Computed mean nearest-neighbour distance and electron affinity, films that contain calcium

For 12 films that contain calcium, mean nearest-neighbour distance and electron affinity were calculated with PBEsol, using GPAW 26.7.0. The results are collected below.

| crystal | crystal structure | film | mean nearest-neighbour distance (Å) | electron affinity (eV) |
|---|---|---|---|---|
| CaSeO4(001) | I4_1/a | 5.8 Å | 1.777 | 3.871 |
| CaZnF4(001) | I4_1/a | 5.5 Å | 1.967 | 3.051 |
| BaCaZr2O6(100) | Imm2 | 8.8 Å | 2.100 | 2.410 |
| Ba2CaMoO6(110) | Fm-3m | 8.8 Å | 2.109 | 3.280 |
| CaHgF4(100) | Cmmm | 10.9 Å | 2.235 | 5.956 |
| SrCaF4(101) | P4/mmm | 9.7 Å | 2.383 | 1.333 |
| Ca3AsN(001) | Pnma | 6.6 Å | 2.409 | 1.602 |
| CaAl2Si2(11-20) | P-3m1 | 4.1 Å | 2.562 | 3.703 |
| CaAs(10-10) | P-62m | 4.5 Å | 2.686 | 2.757 |
| CaGaAgSb2(11-20) | P3m1 | 6.8 Å | 2.750 | 3.946 |
| SrCaSi(010) | Pnma | 7.3 Å | 2.948 | 2.922 |
| Sr2Ca2SiGe(100) | Pmn2_1 | 7.4 Å | 2.953 | 2.998 |

No crystal in the table exceeds the electron affinity of CaHgF4(100), 5.956 eV, and none falls below that of SrCaF4(101), 1.333 eV. No consistent trend connects the electron affinities to the mean nearest-neighbour distances in this set.